# Calculated elastic constant C12 and longitudinal speed of sound for crystals that contain mercury

Below you'll find 12 crystals that contain mercury with their elastic constant C12 and longitudinal speed of sound. These are calculated values. The method was PET-OMAD-S, run in UPET 0.3.1.

```
crystal      structure  C12 (GPa)  longitudinal speed of sound (km/s)
Mg2HgS3           P3m1         47                               4.376
CuAgHgSnS4         I-4         61                               3.859
CuAgHgSiSe4        I-4         56                               3.717
CdHgS2            P3m1         53                               3.556
Hg2Ir           P4/mmm         32                               3.514
Zn3Hg3Se5S        P3m1         43                               3.442
CdHg2S3          I-4m2         39                               3.436
ZnHgSiSe4          I-4         43                               3.328
Zn3HgTe4          P3m1         36                               3.325
Cd3HgTeSe3        P3m1         41                               3.232
Hg5Se4S            R3m         41                               2.941
MgHg2Te3         I-4m2         23                               2.688
```

For elastic constant C12, CuAgHgSnS4 is at the top with 61 GPa. MgHg2Te3 is at the bottom with 23 GPa. Crystals with a higher elastic constant C12 mostly have a higher longitudinal speed of sound as well. It is a tendency, not a strict rule. Cd3HgTeSe3 is one case that doesn't fit. Its elastic constant C12 of 41 GPa is higher than the 32 GPa of Hg2Ir. Its longitudinal speed of sound of 3.232 km/s is lower than the 3.514 km/s of Hg2Ir. Averaged over the 3 crystals that contain tellurium, the elastic constant C12 is 33 GPa. For the rest it is 46 GPa.